Volume per atom, density and density of states near the Fermi level of crystals that contain nitrogen

Listed here are 14 crystals that contain nitrogen, each with its volume per atom, density and density of states near the Fermi level as calculated in SIESTA at the PBEsol level.

| crystal | volume per atom (Å³) | density (g/cm³) | DOS within 0.2 eV of the Fermi level (states/eV per atom) |
|---|---|---|---|
| Ta2Nb3CN4 (Cm) | 10.80 | 10.89 | 0.3 |
| NbN (WC type) | 10.72 | 8.28 | 0.1 |
| Al3AsN2 (P3m1) | 13.72 | 3.71 | 0.2 |
| ZrRu3N4 (Cmmm) | 10.11 | 9.25 | 0.9 |
| ZrHf4N5 (Immm) | 11.52 | 12.61 | 0.3 |
| Nb3RuCN2 (I4mm) | 11.62 | 8.57 | 0.6 |
| Zr4CN3 (Pm-3m) | 12.11 | 7.18 | 0.3 |
| Ta4CN3 (Pm-3m) | 10.61 | 15.21 | 0.4 |
| Ga4As3N (R3m) | 20.23 | 5.31 | 0.1 |
| ScGaIn2N4 (I-4m2) | 11.73 | 7.08 | 0.0 |
| GaInAsN (Pmm2) | 19.00 | 5.97 | 0.2 |
| Hf2Ti3N5 (R-3m) | 10.26 | 9.24 | 0.4 |
| B3SbN2 (I-4m2) | 9.86 | 5.11 | 0.2 |
| WN (WC type) | 10.14 | 16.20 | 0.5 |

Crystals with a higher density mostly have a higher density of states near the Fermi level as well, although the trend is not strict. The tendency does not hold for ZrHf4N5 and Nb3RuCN2. Although the density of ZrHf4N5 is higher (12.61 g/cm³ against 8.57 g/cm³), its density of states near the Fermi level is lower than that of Nb3RuCN2 (0.3 states/eV per atom against 0.6 states/eV per atom). If we separate out the 3 crystals that contain arsenic, their mean density is 5.00 g/cm³, against 9.97 g/cm³ for the remainder of the table. Looking at the density, the values span from 3.71 g/cm³ for Al3AsN2 to 16.20 g/cm³ for WN. A similar density does not guarantee a similar density of states near the Fermi level, as ZrRu3N4 and Hf2Ti3N5 show. Their density values are 9.25 g/cm³ and 9.24 g/cm³, but their density of states near the Fermi level values are 0.9 states/eV per atom and 0.4 states/eV per atom.